The table below gives the outward shift of the neighbours, maximum gap near the Fermi level and maximum shift of a host atom for 9 point defects in crystals that contain chlorine, all of them calculated with r2SCAN in the unnamed code.

\begin{tabular}{lrrrrr}
\hline
crystal & crystal structure & defect & mean outward shift of neighbours (Å) & max. gap near the Fermi level (eV) & max. shift of a host atom (Å) \\
\hline
Zr4BrN4Cl3 & – & Br-on-Cl antisite (site 2 of 2), sheet, cell of 36 atoms & 0.005 & 2.25 & 0.036 \\
Li6BrClO2 & P4/mmm & Cl-on-Br antisite, cell of 40 atoms & -0.026 & 5.34 & 0.035 \\
Na3Ag2Cl5 & Immm & Na vacancy (site 1 of 2), cell of 29 atoms & 0.111 & 2.77 & 0.199 \\
Cs2InAgBr3Cl3 & Fmm2 & Cl vacancy (4-fold site), cell of 29 atoms & 0.181 & 0.74 & 0.185 \\
NaLiAg2Cl4 & Pmm2 & Ag-on-Li antisite, cell of 32 atoms & 0.097 & 2.25 & 0.113 \\
LaBi2ClO4 & P4/mmm & La-on-Bi antisite, cell of 32 atoms & 0.062 & 2.23 & 0.169 \\
Li5BrCl4 & I4/mmm & Br-on-Cl antisite (site 2 of 2), cell of 50 atoms & 0.080 & 6.64 & 0.096 \\
NaScNCl & R3m & Sc-on-Na antisite, cell of 52 atoms & -0.131 & 3.14 & 0.155 \\
ThCl4 & I4\_1/amd & Th vacancy, cell of 29 atoms & 0.284 & 2.04 & 0.595 \\
\hline
\end{tabular}

The calculated outward shift of the neighbours is smallest for the Sc-on-Na antisite in NaScNCl, with -0.131 Å, and largest for the Th vacancy in ThCl4, with 0.284 Å. Crystals with a larger outward shift of the neighbours tend to have a larger maximum shift of a host atom as well, although the trend is not strict. The trend breaks down for the Br-on-Cl antisite in Zr4BrN4Cl3 relative to the Sc-on-Na antisite in NaScNCl. Its outward shift of the neighbours is larger, at 0.005 Å against -0.131 Å, but its maximum shift of a host atom is smaller, at 0.036 Å against 0.155 Å. A further exception is found for the Ag-on-Li antisite in NaLiAg2Cl4 and the La-on-Bi antisite in LaBi2ClO4: the Ag-on-Li antisite in NaLiAg2Cl4 has the larger outward shift of the neighbours (0.097 Å against 0.062 Å), yet its maximum shift of a host atom of 0.113 Å is smaller than the 0.169 Å of the La-on-Bi antisite in LaBi2ClO4.